### Results for crystals that contain platinum: degree of spin polarisation near the Fermi level, formation energy, maximum atomic spin moment and Fermi velocity

With SIESTA 5.4.2, the degree of spin polarisation near the Fermi level, formation energy, maximum atomic spin moment and Fermi velocity were computed at the PBE level for 10 crystals that contain platinum, which are collected in the following table.

```
crystal            degree of spin polarisation (%)  formation energy (eV/atom)  max. spin moment of an atom (μB)  mean Fermi velocity (×10⁵ m/s)
Fe2Pt (CdI2 type)                            67.60                       −0.04                              2.86                             2.9
NiCuPt (P3m1)                                65.53                       −0.01                              0.57                             3.0
CoNiCuPt (P4mm)                              58.39                        0.03                              1.77                             3.0
FeNiPt2 (P4/mmm)                             53.52                       −0.23                              3.27                             3.6
FeNiPt (Imm2)                                51.64                       −0.18                              2.92                             3.5
Co2PtRh (Cmmm)                               51.27                        0.00                              1.90                             3.1
MnCuPt (P3m1)                                45.57                       −0.05                              3.63                             4.2
MnNi2Pt (Pmm2)                               45.02                       −0.14                              3.61                             2.7
MnNiPtRu (Pmmm)                              31.41                       −0.10                              3.14                             2.9
NiPt2Ru (P4/mmm)                             19.42                        0.12                              0.30                             2.5
```

Crystals with a higher formation energy tend to have a smaller maximum atomic spin moment. An exception to this tendency is MnCuPt: its formation energy is higher than that of FeNiPt (−0.05 eV/atom against −0.18 eV/atom), yet its maximum atomic spin moment is larger (3.63 μB against 2.92 μB). The formation energy ranges from −0.23 eV/atom for FeNiPt2 to 0.12 eV/atom for NiPt2Ru.